The table below lists density of states near the Fermi level and mean nearest-neighbour distance for 7 crystals of space group Pmmm, calculated with LAK in VASP. The mean atomic mass is fixed by the formula and is not an output of the calculations.

```
crystal     DOS within 0.2 eV of the Fermi level (states/eV per atom)  mean atomic mass (u)  mean nearest-neighbour distance (Å)
VAlB4                                                            0.29                  20.2                                1.922
NbAlB4                                                           0.20                  27.2                                1.961
TaAlB4                                                           0.16                  41.9                                1.956
HfTi2TaSi4                                                       0.51                  70.9                                2.628
TaNbSi2                                                          0.43                  82.5                                2.606
Ta2Ni3Ru3                                                        0.82                 105.1                                2.656
CoIrRuW                                                          0.42                 134.0                                2.661
```

The largest mean nearest-neighbour distance in the table belongs to CoIrRuW (2.661 Å), the smallest to VAlB4 (1.922 Å). There is a tendency for mean nearest-neighbour distance and mean atomic mass to go up together, with some exceptions.

For NbAlB4 and TaAlB4 the order is different: NbAlB4 has the larger mean nearest-neighbour distance (1.961 Å versus 1.956 Å), while its mean atomic mass (27.2 u) is lower than that of TaAlB4 (41.9 u). For VAlB4 1.922 Å, NbAlB4 1.961 Å, TaAlB4 1.956 Å, only one element changes, moving down a group, but the mean nearest-neighbour distance does not follow a single direction.